This table gives calculated net spin moment per atom, density of states near the Fermi level and degree of spin polarisation near the Fermi level for 12 crystals of two elements. The method is LDA, and the calculations were done in SIESTA 5.4.2. The structures come from an earlier relaxation with PBE. The mean atomic mass is not a calculated result. It follows from the chemical formula.

| crystal | structure | net moment per atom (μB) | mean atomic mass (u) | DOS within 0.2 eV of the Fermi level (states/eV per atom) | degree of spin polarisation (%) |
|---|---|---|---|---|---|
| CrSb | NiAs type | 1.392 | 86.9 | 0.581 | 29.39 |
| CoAg | R-3m | 0.846 | 83.4 | 1.276 | 76.34 |
| Fe3Co | Cmmm | 2.279 | 56.6 | 0.855 | 16.45 |
| Ni3Pt | C2/m | 0.579 | 92.8 | 1.702 | 70.41 |
| Co7W | Pmm2 | 0.986 | 74.5 | 1.120 | 23.34 |
| FeSb | NiAs type | 0.674 | 88.8 | 1.053 | 46.62 |
| Co2Ru | C2/m | 0.712 | 73.0 | 1.645 | 11.07 |
| Fe2As | P4/nmm | 1.084 | 62.2 | 0.970 | 72.80 |
| Ni3Ru | R-3m | 0.251 | 69.3 | 1.759 | 31.76 |
| MnPt3 | Cu3Au type | 1.057 | 160.0 | 0.874 | 25.52 |
| Fe2Ni3 | Immm | 1.412 | 57.6 | 0.886 | 61.07 |
| NiPd5 | P-3m1 | 0.306 | 98.5 | 1.934 | 35.82 |

In most pairs of crystals, the one with the larger net spin moment per atom has the lower density of states near the Fermi level. CoAg and FeSb go against this. Although CoAg has the larger net spin moment per atom of the two (0.846 μB and 0.674 μB), its density of states near the Fermi level of 1.276 states/eV per atom is higher than the 1.053 states/eV per atom of FeSb. Of the crystals listed, 4 contain iron. Their mean net spin moment per atom is 1.362 μB, while the remaining crystals average 0.766 μB. Among these crystals, Fe3Co has the largest net spin moment per atom (2.279 μB) and Ni3Ru the smallest net spin moment per atom (0.251 μB).